The table below lists the outward shift of the neighbours and defect formation energy of 10 sulfur vacancies, all calculated with SevenNet-0 in SevenNet.

```
crystal  crystal structure                                                                                          defect  mean outward shift of neighbours (Å)  defect formation energy (eV)
Li8SeS3              Pm-3m                                                                     S vacancy, cell of 47 atoms                                 0.330                          3.74
InCuSeS                R3m                                                                     S vacancy, cell of 27 atoms                                 0.276                          1.16
CuRh2S4             spinel                                                                     S vacancy, cell of 27 atoms                                 0.275                          0.77
MgS              rock salt                                                                     S vacancy, cell of 31 atoms                                 0.143                          0.84
Pb3SeS2              P-3m1                                                       S vacancy (site 2 of 2), cell of 35 atoms                                 0.103                          1.31
LiGaS2              Pna2_1                                                       S vacancy (site 2 of 2), cell of 31 atoms                                 0.072                          2.60
V3S4                P6_3/m                                                       S vacancy (6-fold site), cell of 27 atoms                                 0.031                          2.68
SnPb2S3              P-3m1                                                      S vacancy (next to 6 Pb), cell of 23 atoms                                -0.005                          1.57
ZnS               wurtzite                                                                     S vacancy, cell of 35 atoms                                -0.143                          2.44
CdHgS2                  Cm  S vacancy (next to 1 Cd and 3 Hg), −2.4% biaxial strain in the (10-10) plane, cell of 31 atoms                                -0.286                          0.94
```

Knowing the outward shift of the neighbours of a crystal in this set says little about its defect formation energy. If we separate the 3 crystals that contain selenium from the rest, their mean outward shift of the neighbours is 0.236 Å, against 0.012 Å for the others. The largest outward shift of the neighbours in the table belongs to the S vacancy in Li8SeS3 (0.330 Å), and the smallest to the S vacancy in CdHgS2 (-0.286 Å).

Throughout, the defects are neutral, and the energies assume that atoms are exchanged with the pure elements.